Computed density and volume per atom for crystals of 5 elements

Calculated values of the density and volume per atom are reported for 8 crystals of 5 elements. UPET was used throughout, with PET-OMat-S as the method. The mean atomic mass was obtained from the formula and not from the calculations.

```
crystal	structure	density (g/cm³)	mean atomic mass (u)	volume per atom (Å³)
Mn4Al4CoNi3Si4	P-43m	6.21	42	11.284
NaLaTaFeO6	F-43m	6.82	49	12.048
Li4Nb3Mn3Te2O16	Cm	4.56	35	12.783
ZrTiV2Co4Si4	Pm	6.26	49	13.012
AlGa4B3As4N4	P3m1	5.10	43	14.126
ZrHfTi4V2Si8	Cmmm	5.42	49	15.073
Al2GaInAsP3	Pmm2	3.70	51	22.805
Al2Ga2SbAsP2	C2	3.98	57	23.586
```

The largest volume per atom in the table is found for Al2Ga2SbAsP2 (23.586 Å³), and the smallest for Mn4Al4CoNi3Si4 (11.284 Å³). In most cases, the mean atomic mass is higher where the volume per atom is larger.

A deviation is observed for AlGa4B3As4N4 compared with NaLaTaFeO6. Its volume per atom is larger (14.126 Å³ against 12.048 Å³), but its mean atomic mass (43 u) is lower than that of NaLaTaFeO6 (49 u). A similar volume per atom does not imply a similar mean atomic mass, as shown by Li4Nb3Mn3Te2O16 (12.783 Å³, 35 u) and ZrTiV2Co4Si4 (13.012 Å³, 49 u).